### Band gaps across crystals with the rutile structure

For 7 crystals with the rutile structure, I give the band gaps below. These are calculated values, obtained with HSEsol as implemented in VASP. Structures had been relaxed with LDA prior to these runs. Mean atomic masses come from the chemical formulas and are not part of the computed results.

```
crystal  band gap (eV)  mean atomic mass (u)
VO2               0.00                 27.65
HgH2              1.85                 67.54
CaH2              3.68                 14.03
MgH2              4.70                  8.77
SrH2              3.22                 29.88
HfO2              5.59                 70.16
CuH2              0.00                 21.85
```

I find no clear link between the band gap and the mean atomic mass for these crystals. The series MgH2 4.70 eV, CaH2 3.68 eV, SrH2 3.22 eV varies a single element down its group. The band gap falls throughout.